For 13 films that contain indium, the table gives the ionisation energy, electron affinity and band gap as calculated with HSE06@PBE in GPAW. We take the structures from an earlier relaxation with PBEsol.

| crystal | crystal structure | film | ionisation energy (eV) | electron affinity (eV) | band gap (eV) |
|---|---|---|---|---|---|
| In2Tl3I5(110) | – | 15 Å, In at the surface | 5.34 | 3.91 | 1.4 |
| AlInAsP(11-20) | R3m | 12.2 Å | 5.49 | 3.84 | 1.6 |
| InP(10-10) | wurtzite | 7.2 Å | 5.57 | 3.73 | 1.8 |
| Ga5InP6(010) | Cm | 17.5 Å | 5.72 | 4.05 | 1.7 |
| In2SeS(100) | Pmn2_1 | 4.0 Å | 5.83 | 3.93 | 1.9 |
| AlInP2(11-20) | R3m | 8.0 Å | 5.95 | 3.84 | 2.1 |
| AlGaInP3(010) | Imm2 | 4.0 Å | 5.96 | 3.47 | 2.5 |
| InAgS2(110) | I-42d | 4.1 Å | 6.80 | 3.78 | 3.0 |
| GaInO3(0001) | R-3 | 9.4 Å | 7.66 | 4.18 | 3.5 |
| Cs2InAgF6(110) | Fm-3m | 6.4 Å | 7.76 | 3.30 | 4.5 |
| AlInO3(11-20) | R3c | 7.7 Å | 7.82 | 4.51 | 3.3 |
| In2O3(0001) | R-3c | 7.2 Å | 7.90 | 4.90 | 3.0 |
| In2Si2O7(110) | C2/m | 10.4 Å | 8.68 | 4.53 | 4.2 |

In most cases, a larger band gap goes together with a higher ionisation energy. One departure is seen for GaInO3(0001), whose band gap of 3.5 eV is larger than the 3.0 eV of In2O3(0001), while its ionisation energy of 7.66 eV is lower than the 7.90 eV of In2O3(0001). On average, the band gap comes to 3.5 eV for the 4 crystals that contain oxygen and to 2.3 eV for the rest.